Calculations with PBE+U in VASP 6.6.1 provided the band gap on the k-point mesh, formation energy and maximum atomic spin moment of the 15 crystals of space group P-1 that contain oxygen collected in the following table. Gaps under 0.1 eV are given as zero. The column for mean atomic mass is derived from the composition of each crystal rather than from the calculations.

```
crystal      mean atomic mass (u)  gap on the k-point mesh (eV)  formation energy (eV/atom)  max. spin moment of an atom (μB)
KCrSi3O8                       23                          2.73                       -2.94                               2.9
Sr2VSbO6                       44                          2.02                       -2.73                               1.9
Li6MnB4O10                     14                          3.57                       -2.63                               4.6
LaMnW2O8                       57                          2.32                       -2.56                               4.6
CaV4Cr3O12                     30                          0.32                       -2.44                               3.7
V6Cr2CoO18                     28                          1.30                       -2.27                               2.9
Cs3VMn2O6                      55                          1.36                       -1.96                               3.8
Rb4Mn3O6                       46                          0.29                       -1.77                               3.7
Mn3Tl2O7                       57                          1.02                       -1.65                               3.2
RbKCo2O4                       38                          1.45                       -1.50                               2.9
NiBiO3                         63                          0.66                       -1.37                               1.8
Fe3Ag2TeO8                     46                          0.32                       -1.29                               4.3
MnFe2Cu3O6                     38                          0.34                       -1.25                               4.5
KCoAgO2                        48                          0.00                       -1.03                               2.9
CrNi4Ag5O10                    49                          0.00                       -0.90                               3.0
```

The highest formation energy in the table belongs to CrNi4Ag5O10, with -0.90 eV/atom. The lowest formation energy is that of KCrSi3O8, with -2.94 eV/atom. Crystals with a larger band gap on the k-point mesh generally have a lower formation energy, although the relation is not strict. One deviation concerns RbKCo2O4 and CaV4Cr3O12. The band gap on the k-point mesh is larger for RbKCo2O4, at 1.45 eV against 0.32 eV, but the formation energy of RbKCo2O4, -1.50 eV/atom, is higher than that of CaV4Cr3O12, -2.44 eV/atom. Among the crystals in the table, 3 contain silver. Their mean formation energy is -1.07 eV/atom, compared with -2.09 eV/atom for the remainder.